## Data on ionisation energy, minimum direct gap and surface energy relative to the bulk and H2 for films that contain germanium

The table lists the ionisation energy, minimum direct gap and surface energy relative to the bulk and H2 of 10 films that contain germanium, calculated with r2SCAN in GPAW.

| crystal | crystal structure | film | ionisation energy (eV) | minimum direct gap (eV) | surface energy against bulk and H2 (J/m²) |
|---|---|---|---|---|---|
| GeSiC2(100) | P-4m2 | 7.9 Å, H-capped | 4.9 | 2.6 | -0.2 |
| Si2Ge3Sn(100) | Pmn2_1 | 4.0 Å, H-capped | 5.1 | 2.3 | 0.3 |
| Si3GeSn2(11-20) | P3m1 | 4.1 Å, H-capped | 5.2 | 2.2 | 0.1 |
| GeSn(100) | Pmna | 4.3 Å, H-capped | 5.1 | 2.0 | 0.4 |
| SiGe(110) | zinc blende | 7.9 Å, H-capped | 4.7 | 1.5 | 0.2 |
| Si5Ge(100) | Imm2 | 7.8 Å, H-capped | 4.8 | 1.4 | 0.2 |
| Ge3Sn(10-10) | P-3m1 | 3.6 Å, H-capped | 4.9 | 1.4 | 0.3 |
| SiGe3(100) | C2/m | 6.5 Å, H-capped | 4.8 | 1.4 | 0.3 |
| SiGe5(010) | Imm2 | 12.1 Å, H-capped | 4.5 | 1.2 | 0.4 |
| Si4GeSn(010) | Imm2 | 12.0 Å, H-capped | 4.2 | 0.7 | 0.2 |

The largest minimum direct gap belongs to GeSiC2(100) (2.6 eV), the smallest to Si4GeSn(010) (0.7 eV). A larger minimum direct gap mostly goes with a higher ionisation energy. GeSiC2(100) departs from this trend: its minimum direct gap of 2.6 eV exceeds the 2.2 eV of Si3GeSn2(11-20), yet its ionisation energy of 4.9 eV is lower than the 5.2 eV of Si3GeSn2(11-20). Likewise, SiGe(110) combines a larger minimum direct gap than Ge3Sn(10-10) (1.5 eV vs. 1.4 eV) with a lower ionisation energy (4.7 eV vs. 4.9 eV).